### Results for crystals of space group Immm that contain silicon: lattice parameter b and mean nearest-neighbour distance

The table lists the lattice parameter b and mean nearest-neighbour distance of 7 crystals of space group Immm that contain silicon, calculated with PW91 in SIESTA 5.4.2. Mean atomic masses are taken from the formulas, while all other values are calculated.

```
crystal,b (Å),mean atomic mass (u),mean nearest-neighbour distance (Å)
CoNi4Si10,5.4291,38,2.341
Co2NiSi6,5.4010,38,2.328
ZrCo2Si6,6.7929,42,2.402
Co2RuSi6,5.6635,43,2.351
Co2PdSi6,5.7101,44,2.358
Co2IrSi6,5.6307,53,2.353
Co2PtSi6,5.6939,53,2.358
```

Of all entries, ZrCo2Si6 has the largest lattice parameter b, 6.7929 Å, and Co2NiSi6 the smallest, 5.4010 Å. Where the mean nearest-neighbour distance is larger, the lattice parameter b is usually larger too. Co2IrSi6 has a larger mean nearest-neighbour distance than Co2RuSi6 (2.353 Å against 2.351 Å), yet its lattice parameter b is smaller: 5.6307 Å against 5.6635 Å. Down one group, with everything else unchanged, the lattice parameter b changes direction along the way: Co2NiSi6 5.4010 Å, Co2PdSi6 5.7101 Å, Co2PtSi6 5.6939 Å.